### Crystals that contain iron compared by net spin moments per atom

We calculated the net spin moments per atom of 13 crystals that contain iron with PW91 in VASP 6.6.1, and the results are listed below. Before these calculations, all structures were relaxed with PBEsol. Unlike the other columns, the mean atomic mass needs no calculation: it comes straight from the formula.

| crystal | mean atomic mass (u) | net moment per atom (μB) |
|---|---|---|
| Fe3Ni4Pd3Pt2 (P2/m) | 92.6 | 1.14 |
| LaFe4Sb12 (Im-3) | 107.3 | 0.05 |
| FeCoB2 (P2_1/m) | 34.1 | 0.25 |
| FeCo4W3P4 (Pm) | 80.6 | 0.21 |
| FeRh2O4 (spinel) | 46.5 | 0.00 |
| Fe3Ag4Pd3Pt2 (P2/m) | 109.0 | 0.92 |
| FeNiB (Ima2) | 41.8 | 0.65 |
| FeCuSe2 (P-42m) | 69.3 | 0.58 |
| Fe7Co4Ni3 (P4/mmm) | 57.3 | 1.95 |
| LiFe6Si3Ge (R3m) | 45.4 | 0.81 |
| V2FeCoNi6Pd6 (I-42m) | 75.5 | 0.52 |
| KLaFeBiO6 (F-43m) | 53.9 | 0.29 |
| VFeNi3Pd3 (P-4m2) | 75.3 | 0.64 |

No crystal here goes above the net spin moment per atom of Fe7Co4Ni3, which is 1.95 μB, or below that of FeRh2O4, which is 0.00 μB. For these crystals, the net spin moment per atom and the mean atomic mass appear to vary independently of each other. If we split the table, the 5 crystals that contain nickel come to a mean net spin moment per atom of 0.98 μB, against 0.39 μB for all others. The net spin moment per atom of FeNiB, 0.65 μB, is very close to that of VFeNi3Pd3, 0.64 μB. Their mean atomic mass is not: 41.8 u for FeNiB and 75.3 u for VFeNi3Pd3.